### Minimum direct gap and density across crystals that contain selenium

The rows hold 12 crystals that contain selenium. Their minimum direct gap and density are calculated values, obtained with optB88-vdW in SIESTA 5.4.2.

```
crystal       structure  minimum direct gap (eV)  density (g/cm³)
Bi2SeO2          I4/mmm                     1.22            8.945
HfSeS              P2/m                     0.81            6.737
ZnSe        zinc blende                     1.14            4.969
ZnSe           wurtzite                     1.17            4.964
Sn4Se3S5             Pm                     0.73            4.812
GaSe                R3m                     0.50            4.754
Zn5TeSe2S2        I-4m2                     0.98            4.748
Zn2SeS           P6_3mc                     1.41            4.527
Zn3SeS2            P3m1                     1.38            4.360
SiSe2              Ibam                     1.80            3.603
AlSe                R3m                     1.92            3.392
Li6SeS2          I4/mmm                     3.66            2.047
```

Where the minimum direct gap is larger, the density is mostly lower. Compare Bi2SeO2 with GaSe. The minimum direct gap is 1.22 eV for Bi2SeO2 and 0.50 eV for GaSe. The density is 8.945 g/cm³ and 4.754 g/cm³. So Bi2SeO2 has the larger minimum direct gap and yet the higher density. The minimum direct gap of Li6SeS2 is the largest here, at 3.66 eV. That of GaSe is the smallest, at 0.50 eV.